## Computed maximum atomic spin moment and Fermi velocity of crystals that contain rhodium

For 9 crystals that contain rhodium, the following table gives the maximum atomic spin moment and Fermi velocity. These values come from calculations with LDA, carried out in SIESTA. Before these calculations, the crystal structures had been relaxed with a different method, namely PBEsol.

```json
[
  {"crystal": "MnRh2Sn", "structure": "Heusler", "max. spin moment of an atom (μB)": 3.7, "mean Fermi velocity (×10⁵ m/s)": 3.898},
  {"crystal": "MnAlNiRh", "structure": "Pmmm", "max. spin moment of an atom (μB)": 3.5, "mean Fermi velocity (×10⁵ m/s)": 4.327},
  {"crystal": "CoRh", "structure": "WC type", "max. spin moment of an atom (μB)": 1.7, "mean Fermi velocity (×10⁵ m/s)": 3.063},
  {"crystal": "CrRh3", "structure": "Cu3Au type", "max. spin moment of an atom (μB)": 1.6, "mean Fermi velocity (×10⁵ m/s)": 4.932},
  {"crystal": "Co2NiRh", "structure": "Pmm2", "max. spin moment of an atom (μB)": 1.6, "mean Fermi velocity (×10⁵ m/s)": 2.636},
  {"crystal": "CoRh", "structure": "C2/m", "max. spin moment of an atom (μB)": 1.6, "mean Fermi velocity (×10⁵ m/s)": 2.660},
  {"crystal": "CuAg2Rh", "structure": "P4/mmm", "max. spin moment of an atom (μB)": 0.3, "mean Fermi velocity (×10⁵ m/s)": 3.625},
  {"crystal": "AlCo2Rh", "structure": "Pmmm", "max. spin moment of an atom (μB)": 0.0, "mean Fermi velocity (×10⁵ m/s)": 2.059},
  {"crystal": "TiAlCoRh", "structure": "Pmmm", "max. spin moment of an atom (μB)": 0.0, "mean Fermi velocity (×10⁵ m/s)": 2.553}
]
```

If we separate out the 5 crystals that contain cobalt, their mean maximum atomic spin moment is 1.0 μB, while the others average 2.3 μB. A general trend links the two properties, in that a larger maximum atomic spin moment usually comes with a higher Fermi velocity. Compare MnRh2Sn with CrRh3: MnRh2Sn has the larger maximum atomic spin moment, 3.7 μB against 1.6 μB, while its Fermi velocity of 3.898 ×10⁵ m/s is lower than the 4.932 ×10⁵ m/s of CrRh3. The same reversal appears when Co2NiRh is compared with CuAg2Rh. The maximum atomic spin moment of Co2NiRh, 1.6 μB, is larger than that of CuAg2Rh, 0.3 μB, whereas the Fermi velocity of Co2NiRh is lower, at 2.636 ×10⁵ m/s against 3.625 ×10⁵ m/s.